The table lists the density of states near the Fermi level and work function of 15 films that contain aluminium, calculated with rev-vdW-DF2 in CP2K 2026.2. We take the crystal structures from an earlier relaxation with PBEsol.

```
crystal             crystal structure                     film  DOS within 0.2 eV of the Fermi level (states/eV per atom)  work function (eV)
Ta7Al2W5(100)                       –  11 Å, Al at the surface                                                      0.672               3.767
Al2Au5(311)                         –   9 Å, Al at the surface                                                      0.369               4.812
Hf3TaAl4(110)                       –  12 Å, Ta at the surface                                                      0.689               4.147
AlSb(100)                       I-4m2                   21.7 Å                                                      0.345               4.312
ZrHf3Al4(110)                       –  12 Å, Zr at the surface                                                      0.903               3.287
Ti3AlN4(11-20)                   P3m1                    6.4 Å                                                      0.403               3.641
AlB2(11-20)                    P6/mmm                    9.0 Å                                                      0.175               4.973
TiAl2Cu(110)                   P4/mmm                    6.0 Å                                                      0.779               4.440
TiNb3Al2Ru6(10-10)              P-3m1                    3.8 Å                                                      0.879               4.430
AlCo(001)                       P2_13                    6.8 Å                                                      1.317               4.718
Al3Ni2Pt(100)                    Cmmm                    8.3 Å                                                      0.441               5.045
AlPt3Si2(100)                       –   8 Å, Al at the surface                                                      0.485               4.505
Hf3TiAl4(110)                       –  12 Å, Ti at the surface                                                      1.029               3.710
Al3Ni(010)                       C2/m                    6.9 Å                                                      0.479               4.393
LiAlSi(001)                    P4/nmm                   13.2 Å                                                      0.150               3.384
```

The work function ranges from 3.287 eV for ZrHf3Al4(110) to 5.045 eV for Al3Ni2Pt(100). Across these crystals, the density of states near the Fermi level does not follow the work function in any clear way. Of the crystals, 3 contain hafnium. Their mean work function is 3.715 eV, compared with 4.368 eV for the rest.